Worked example: volume per atom and lattice parameter c of crystals of space group C2 that contain phosphorus

Let us work through a set of 8 crystals of space group C2 that contain phosphorus. Their volume per atom and lattice parameter c were calculated with the unnamed plane-wave code at the HSE06 level and are listed below. The mean atomic mass is not a result of the calculations. It follows directly from the chemical formula.

```
crystal       mean atomic mass (u)  volume per atom (Å³)   c (Å)
Zn3Si2GeP6                   42.57                  19.4  7.6464
Zn3SiGe2P6                   46.28                  19.7  7.6829
Ga4Cu2P2SeS3                 53.59                  20.0  5.4003
Ga4Cu2P2Se3S                 61.41                  21.0  5.4822
Cd2Si2AsP3                   56.10                  21.9  5.7692
Cd2Ge2AsP3                   67.24                  23.2  5.8357
Cd2Ge2As3P                   78.23                  24.6  5.9077
Cd2Sn2AsP3                   78.76                  26.2  5.9997
```

If we sort by lattice parameter c, Zn3SiGe2P6 comes out on top with 7.6829 Å and Ga4Cu2P2SeS3 ends up last with 5.4003 Å. Plotting lattice parameter c against mean atomic mass for this table would show a scatter without a clear trend. In the sequence Cd2Si2AsP3 5.7692 Å, Cd2Ge2AsP3 5.8357 Å, Cd2Sn2AsP3 5.9997 Å, only one element is replaced by the next one down its group, and each step raises the lattice parameter c. The mean lattice parameter c is 7.0328 Å for the 3 crystals that contain silicon and 5.7251 Å for those that do not.